**Calculated band gap, formation energy and volume per atom of crystals that contain magnesium**

I calculated the band gap, formation energy and volume per atom of 12 crystals that contain magnesium with PBEsol, running VASP, and set out the values in the table below. I have included the mean atomic mass for reference. It is taken from the formula, not computed.

```
crystal	structure	mean atomic mass (u)	band gap (eV)	formation energy (eV/atom)	volume per atom (Å³)
Li4MgZnSiGeO8	Pm	21.63	3.75	-2.3123	10.466
MgCdSi4Sn2O12	C2	33.92	3.17	-2.3693	12.281
MgAlNO	Pmc2_1	20.32	2.75	-2.0374	11.160
Mg4ZnO5	I4/mmm	24.26	2.68	-2.5386	9.422
MgZn3Te4	Pm	91.36	1.26	-0.4869	29.306
Mg4Cd3O7	Imm2	39.03	1.18	-1.9642	13.591
MgZn3O4	P-4m2	35.56	1.14	-1.7859	11.846
Mg2SnO3	P-3m1	35.89	0.43	-2.0766	11.350
Mg5Zn5Au2	Pm	70.20	0.00	-0.0342	17.801
Mg4Ag4Sb3As	P-43m	80.74	0.00	-0.2415	21.900
YMg2B6	R-3m	22.49	0.00	-0.2790	10.393
Mg3Zn4InPt4	Pmm2	102.46	0.00	-0.5759	16.065
```

By and large, formation energy and band gap run against each other in this table. A counterexample: MgZn3Te4 (formation energy -0.4869 eV/atom, band gap 1.26 eV) and Mg2SnO3 (formation energy -2.0766 eV/atom, band gap 0.43 eV). The formation energy of MgZn3Te4 is higher, yet its band gap is larger. I find MgAlNO and Mg2SnO3 almost equal in formation energy (-2.0374 eV/atom and -2.0766 eV/atom), yet far apart in band gap (2.75 eV and 0.43 eV). The 7 crystals that contain oxygen have a mean band gap of 2.16 eV, the others one of 0.25 eV.

With PBEsol, one should expect band gaps that are usually smaller than the measured ones.